# Crystals that contain vanadium and their mean nearest-neighbour distance and formation energy

The mean nearest-neighbour distance and formation energy of 14 crystals that contain vanadium are given below. Each value is a calculated result. The calculations used PBEsol in Quantum ESPRESSO.

```
crystal                   mean nearest-neighbour distance (Å)  formation energy (eV/atom)
SrVO3 (cubic perovskite)                                2.064                     -2.8892
Ti2NbVO8 (Immm)                                         1.957                     -2.8567
NbVMo2O8 (P2/m)                                         1.956                     -2.2439
MgVO2 (C2/m)                                            2.062                     -2.2268
V2InAgO6 (P4/mmm)                                       2.025                     -1.6926
HfVCN (R3m)                                             2.136                     -1.1411
TiV2B6 (R-3m)                                           1.918                     -0.9034
V4Al2CO (P-3m1)                                         2.188                     -0.8204
VMo3N4 (P-6m2)                                          2.120                     -0.7696
VPtSi (Pnma)                                            2.391                     -0.6840
ZrTiV4Si12 (P2)                                         2.492                     -0.5805
TiVSi3Ge (C2)                                           2.506                     -0.5371
TaVRe (Imma)                                            2.661                     -0.2665
V2Se5 (I4/mmm)                                          2.299                     -0.1558
```

The formation energy mostly grows with the mean nearest-neighbour distance. A few crystals may break this pattern. An exception: SrVO3 has a mean nearest-neighbour distance of 2.064 Å, above the 1.918 Å of TiV2B6. Its formation energy, -2.8892 eV/atom, is lower than the -0.9034 eV/atom of TiV2B6. The mean formation energy is -2.1216 eV/atom for the 6 crystals that contain oxygen. It is -0.6298 eV/atom for the others.